Volume per atom and basal-plane Drude plasma energy of crystals of space group P-6m2

Table entries give the volume per atom and basal-plane Drude plasma energy for 12 crystals of space group P-6m2. These values come from PBEsol calculations carried out in the unnamed plane-wave code.

| crystal | volume per atom (Å³) | basal-plane Drude plasma energy (eV) |
|---|---|---|
| RhRu5 | 13.4 | 8.14 |
| Cu2AgSb | 17.3 | 7.57 |
| NiRu5 | 12.9 | 7.56 |
| AlRu5 | 13.4 | 6.87 |
| TaSiC2 | 11.7 | 6.08 |
| TaWN2 | 10.3 | 5.94 |
| NbRuGe | 15.1 | 4.80 |
| TaMo2CN2 | 10.2 | 4.31 |
| HfNbC2 | 12.0 | 4.30 |
| TiTaN2 | 9.9 | 3.51 |
| ZrTiN2 | 10.6 | 3.47 |
| TiNb2N3 | 10.3 | 3.23 |

Where the volume per atom is larger, the basal-plane Drude plasma energy is mostly higher too. The tendency does not hold for NbRuGe and NiRu5. Of the two, NbRuGe has the larger volume per atom, at 15.1 Å³ compared with 12.9 Å³. Its basal-plane Drude plasma energy, however, is lower: 4.80 eV compared with 7.56 eV. The basal-plane Drude plasma energy ranges from 3.23 eV for TiNb2N3 to 8.14 eV for RhRu5. The 3 crystals that contain titanium have a mean basal-plane Drude plasma energy of 3.40 eV. For the others, the mean is 6.17 eV.